Table of Young's modulus, refractive index and bulk modulus for crystals that contain potassium

The table below lists the Young's modulus, refractive index and bulk modulus of 9 crystals that contain potassium, calculated with PBE in Quantum ESPRESSO.

```
crystal	Young's modulus (GPa)	long-wavelength refractive index	bulk modulus (GPa)
KI (rock salt)	15	1.68	11.03
K3NaTe2 (P-4m2)	16	1.92	14.51
Cs3KBr4 (Im-3m)	17	1.70	12.68
CsK3Br4 (Im-3m)	18	1.69	14.34
KNa3Te2 (P-4m2)	20	2.03	17.27
KAgSnF6 (F-43m)	22	1.52	34.84
K3TlCl4 (Pm-3m)	22	1.67	17.28
KCdF3 (cubic perovskite)	56	1.52	55.40
KZnF3 (cubic perovskite)	86	1.54	71.44
```

There is a broad tendency for a higher refractive index to go with a lower Young's modulus. For KNa3Te2 and KI the pattern is reversed: KNa3Te2 has the higher refractive index (2.03 vs 1.68) but the higher Young's modulus (20 GPa vs 15 GPa). A near-identical refractive index, 1.52 for KAgSnF6 and 1.54 for KZnF3, does not bring a similar Young's modulus. The values are 22 GPa and 86 GPa. The mean refractive index is 1.53 among the 3 crystals that contain fluorine and 1.78 among the rest.